The table lists the gap between filled and empty levels, maximum shift of a host atom and outward shift of the neighbours of 11 tellurium vacancies in crystals that contain sulfur, calculated with r2SCAN+rVV10 in the unnamed code.

| crystal | crystal structure | defect | gap between filled and empty levels (eV) | max. shift of a host atom (Å) | mean outward shift of neighbours (Å) |
|---|---|---|---|---|---|
| SnPbTeS | R3m | Te vacancy, cell of 27 atoms | 0.00 | 0.7 | -0.204 |
| Ge4TeSe2S | Pm | Te vacancy, cell of 31 atoms | 0.71 | 0.6 | -0.535 |
| Ge2SnSb6Te9S3 | Cm | Te vacancy (site 6 of 6), cell of 41 atoms | 0.00 | 0.6 | -0.296 |
| In4TeSeS2 | P3m1 | Te vacancy, cell of 31 atoms | 0.64 | 0.3 | -0.329 |
| W2Mo2Te5Se2S | Cm | Te vacancy (site 5 of 5), cell of 23 atoms | 0.41 | 0.2 | -0.113 |
| WMo3Te7S | Cm | Te vacancy (site 1 of 7), cell of 23 atoms | 0.26 | 0.2 | -0.089 |
| ZrPtTeS3 | P3m1 | Te vacancy, cell of 23 atoms | 0.08 | 0.1 | 0.012 |
| Zr3Te2S | R32 | Te vacancy, cell of 23 atoms | 0.00 | 0.1 | -0.072 |
| WMoTe3S | P3m1 | Te vacancy (site 3 of 3), cell of 23 atoms | 0.00 | 0.1 | -0.075 |
| Mo4Te5S3 | Cm | Te vacancy (site 3 of 5), cell of 23 atoms | 0.00 | 0.1 | -0.068 |
| Mo4Te3Se3S2 | P3m1 | Te vacancy (site 1 of 3), cell of 35 atoms | 0.00 | 0.1 | -0.066 |

Of all entries, the Te vacancy in ZrPtTeS3 reaches the largest outward shift of the neighbours (0.012 Å), while the Te vacancy in Ge4TeSe2S shows the smallest (-0.535 Å). The table shows a tendency for the outward shift of the neighbours to decrease as the maximum shift of a host atom increases. The tendency does not hold between the Te vacancy in SnPbTeS and the Te vacancy in In4TeSeS2: the maximum shift of a host atom is 0.7 Å for the Te vacancy in SnPbTeS and 0.3 Å for the Te vacancy in In4TeSeS2, but the outward shift of the neighbours is -0.204 Å for the Te vacancy in SnPbTeS and -0.329 Å for the Te vacancy in In4TeSeS2, so the Te vacancy in SnPbTeS has the larger outward shift of the neighbours. Among the 5 crystals that contain molybdenum, the mean outward shift of the neighbours is -0.082 Å, against -0.237 Å for all other entries.